For each of 16 crystals of two elements, we calculated the mean nearest-neighbour distance and maximum atomic spin moment with PBE, using VASP 6.6.1, and the results are collected in the table below.

\begin{tabular}{lrrr}
\hline
crystal & structure & mean nearest-neighbour distance (Å) & max. spin moment of an atom (μB) \\
\hline
ErAl2 & cubic Laves & 2.9390 & 2.4 \\
FeSb2 & Fmmm & 2.8204 & 2.2 \\
ZrV & Cmmm & 2.7896 & 0.8 \\
CoAg3 & R-3m & 2.7640 & 1.8 \\
TiCl2 & fluorite & 2.7099 & 1.6 \\
MnPd & NiAs type & 2.7064 & 3.8 \\
ErS & zinc blende & 2.6938 & 2.3 \\
EuSi2 & I4\_1/amd & 2.5775 & 6.5 \\
CoRu & P4/mmm & 2.5768 & 0.8 \\
FeGe2 & P4/mmm & 2.4924 & 0.2 \\
MnNi3 & Pmmm & 2.4890 & 3.3 \\
Ni2Ru & antifluorite & 2.4364 & 1.5 \\
CoSi & Pmmn & 2.3452 & 0.4 \\
Mn3O4 & F-43m & 2.0253 & 4.3 \\
NiO & I-4m2 & 1.9395 & 1.1 \\
MnO2 & I4\_1/amd & 1.8925 & 2.8 \\
\hline
\end{tabular}

EuSi2 stands out with the largest maximum atomic spin moment in the table (6.5 μB), while the smallest maximum atomic spin moment belongs to FeGe2 (0.2 μB). In this table the maximum atomic spin moment and the mean nearest-neighbour distance show no clear relation to each other.